## Data on point defects in crystals that contain nickel: substitution energy, density of states near the Fermi level, distance to the site's neighbours and change in volume per atom

Listed here are 16 point defects in crystals that contain nickel with their substitution energy, density of states near the Fermi level, distance to the site's neighbours and change in volume per atom, all calculated with r2SCAN using the unnamed plane-wave code.

| crystal | crystal structure | defect | substitution energy (eV) | DOS within 0.4 eV of the Fermi level (states/eV per atom) | mean distance to neighbours (Å) | change in volume (%) |
|---|---|---|---|---|---|---|
| ZrNi2Si2 | I4/mmm | Co-doped, cell of 25 atoms | 0.24 | 0.53 | 2.25 | 0.001 |
| CoNi3Si8 | Cmmm | Fe-doped, cell of 24 atoms | 0.18 | 0.18 | 2.28 | -0.313 |
| Co3NiSi8 | I4/mmm | Fe-doped, cell of 48 atoms | 1.16 | 0.29 | 2.30 | -0.031 |
| CoNi4Si10 | Immm | Zn-doped, cell of 30 atoms | 3.54 | 0.25 | 2.45 | 3.091 |
| Ni2B | I4/mcm | Cu-doped, cell of 24 atoms | 0.53 | 0.55 | 2.46 | 0.534 |
| Al4Ni3Rh | P4/mmm | Cu-doped, cell of 32 atoms | 0.83 | 0.44 | 2.50 | 0.543 |
| InNi | CsCl type | Al-doped, cell of 32 atoms | -0.77 | 0.46 | 2.56 | -1.234 |
| AlNi | CsCl type | Si-doped, cell of 32 atoms | 2.22 | 0.36 | 2.57 | 1.141 |
| Ta2Ni | I4/mcm | Mn-doped, cell of 24 atoms | 1.05 | 0.87 | 2.58 | 0.138 |
| MgGa3Ni4 | R-3m | In-doped, cell of 32 atoms | 0.84 | 0.47 | 2.58 | 1.719 |
| Co3NiSi4 | R3 | Pt-doped, cell of 32 atoms | 0.64 | 0.33 | 2.59 | 1.988 |
| Ni3PtSi4 | Pm | Ag-doped, cell of 32 atoms | 2.68 | 0.29 | 2.60 | 2.475 |
| NiSi2 | fluorite | Hf-doped, cell of 24 atoms | 3.02 | 0.36 | 2.61 | 5.862 |
| Ni2Ge | P6_3/mmc | Au-doped, cell of 36 atoms | 1.16 | 0.54 | 2.68 | 2.167 |
| ThNi | Pnma | Mn-doped, cell of 32 atoms | 1.57 | 0.84 | 2.90 | -0.339 |
| ThInNi | P-62m | Al-doped, cell of 27 atoms | -0.21 | 0.56 | 3.03 | -1.037 |

Of the crystals listed, Hf-doped NiSi2 has the largest change in volume per atom (5.862 %) and Al-doped InNi the smallest change in volume per atom (-1.234 %). Where the change in volume per atom is larger, the substitution energy is generally higher too. The tendency does not hold for Pt-doped Co3NiSi4 and Mn-doped ThNi. Here the crystal with the larger change in volume per atom, Pt-doped Co3NiSi4 (1.988 % against -0.339 %), has the lower substitution energy (0.64 eV against 1.57 eV). Defect energies refer to neutral defects, with atoms exchanged with the pure elements.